# Calculated lattice parameter a and minimum direct gap for crystals of space group P6_3mc

For 15 crystals of space group P6_3mc, I calculated the lattice parameter a and minimum direct gap with rev-vdW-DF2 in Quantum ESPRESSO 7.5, and the results are in the table below. Only the mean atomic mass is not a result of the calculations, since it follows from the formula.

| crystal | mean atomic mass (u) | a (Å) | minimum direct gap (eV) |
|---|---|---|---|
| PbCl2 | 92.70 | 4.3957 | 3.0 |
| BiTeCl | 124.01 | 4.2664 | 1.2 |
| BiSeCl | 107.80 | 4.1158 | 1.3 |
| BiSCl | 92.16 | 4.0411 | 1.6 |
| MgIn2S4 | 54.60 | 3.9962 | 0.5 |
| ZnIn2S4 | 60.47 | 3.8938 | 0.2 |
| Ga4TeSe3 | 80.43 | 3.8753 | 0.3 |
| GaInSeS | 73.89 | 3.8334 | 0.6 |
| SnSeS | 76.58 | 3.7807 | 0.8 |
| ZrS2 | 51.78 | 3.6604 | 1.5 |
| PtS2 | 86.40 | 3.5658 | 0.9 |
| WTeSe | 130.14 | 3.4233 | 1.3 |
| MoTeS | 85.20 | 3.3538 | 1.3 |
| WTeS | 114.50 | 3.3527 | 1.5 |
| MoSeS | 68.99 | 3.2338 | 1.6 |

For these crystals, the mean atomic mass does not follow the lattice parameter a in any obvious way. Looking at lattice parameter a, PbCl2 comes out highest at 4.3957 Å and MoSeS lowest at 3.2338 Å. Down the group, the lattice parameter a increases step by step: BiSCl 4.0411 Å, BiSeCl 4.1158 Å, BiTeCl 4.2664 Å.